Ionisation energy and band gap across films that contain lanthanum

Here we have 11 films that contain lanthanum, and for each one the table lists the ionisation energy and band gap, which we calculated with r2SCAN in VASP. The structures weren't relaxed again. They had been relaxed with PBEsol before.

```
crystal,crystal structure,film,ionisation energy (eV),band gap (eV)
La2O3(0001),P-3m1,18.1 Å,5.7,4.4
La2MgHfO6(11-20),–,"11 Å, O at the surface",6.1,4.3
LaBO3(010),–,"8 Å, O at the surface",6.6,4.0
LaH2F(11-20),P6/mmm,4.1 Å,5.1,3.7
LaYO3(010),P2_1/m,7.5 Å,4.4,3.4
LaNbSi2O8(100),I-4m2,10.3 Å,7.2,2.8
La2Si3N4O3(100),P-42_1m,7.8 Å,4.0,2.1
La3B3Se2O7(010),–,"8 Å, Se at the surface",5.3,1.9
LaSb(110),rock salt,4.6 Å,4.0,1.1
Li3LaBi2(10-10),P-3m1,16.2 Å,3.8,0.3
LaBiSe2O(101),P4/nmm,7.9 Å,4.4,0.3
```

So ionisation energy and band gap tend to rise together, and a higher ionisation energy generally means a larger band gap. Not every crystal fits, though. LaNbSi2O8(100) has an ionisation energy of 7.2 eV against 5.7 eV for La2O3(0001), but its band gap, at 2.8 eV, is smaller than the 4.4 eV of La2O3(0001). The ionisation energy spans from 3.8 eV for Li3LaBi2(10-10) up to 7.2 eV for LaNbSi2O8(100).